Each of the 8 crystals with the cubic Laves structure in the table has been treated with SevenNet-0 in SevenNet, and the shear modulus, lattice parameter a and transverse speed of sound given there are the results of these calculations.

```
crystal,shear modulus (GPa),a (Å),transverse speed of sound (km/s)
ZrV2,2.31,7.3599,0.60
KPb2,8.65,9.6130,1.13
GdCd2,14.06,8.4122,1.28
KP2,26.68,7.7157,3.02
ThIr2,27.67,7.7152,1.25
HfZn2,28.91,7.3564,1.67
ZrCo2,44.97,6.9264,2.32
TaFe2,48.04,6.7864,1.97
```

Crystals with a higher shear modulus tend to have a smaller lattice parameter a. A comparison of GdCd2 with ZrV2 runs the other way. With 14.06 GPa against 2.31 GPa, the shear modulus of GdCd2 is higher, while its lattice parameter a, 8.4122 Å against 7.3599 Å, is larger. The shear modulus ranges from 2.31 GPa for ZrV2 to 48.04 GPa for TaFe2.